For 8 crystals that contain gallium, the table gives the density of states near the Fermi level and volume per atom as calculated with LDA. The calculations were run in VASP. Unlike the other columns, the mean atomic mass was not calculated but taken from the formula.

| crystal | structure | DOS within 0.2 eV of the Fermi level (states/eV per atom) | volume per atom (Å³) | mean atomic mass (u) |
|---|---|---|---|---|
| GaInBi2 | R3m | 0.12 | 33.8 | 151 |
| LaGa3Au | I-4m2 | 0.26 | 19.2 | 109 |
| MnGaAgPt | F-43m | 0.50 | 14.4 | 107 |
| GaFe2As | P2_1 | 1.11 | 11.8 | 64 |
| Ga4N | P-43m | 0.49 | 15.4 | 59 |
| GaCu3N | Pm-3m | 0.36 | 11.6 | 55 |
| Ga3InN4 | Pm-3m | 0.07 | 10.1 | 48 |
| AlGa3AsN3 | P3m1 | 0.16 | 13.1 | 44 |

- Looking down the columns, the crystals with the higher mean atomic mass usually also have the larger volume per atom.
- This does not hold for GaCu3N and AlGa3AsN3. Although GaCu3N has a higher mean atomic mass, 55 u against 44 u, its volume per atom of 11.6 Å³ is smaller than the 13.1 Å³ of AlGa3AsN3.
- Of all the crystals here, GaInBi2 has the largest volume per atom (33.8 Å³), while Ga3InN4 has the smallest (10.1 Å³).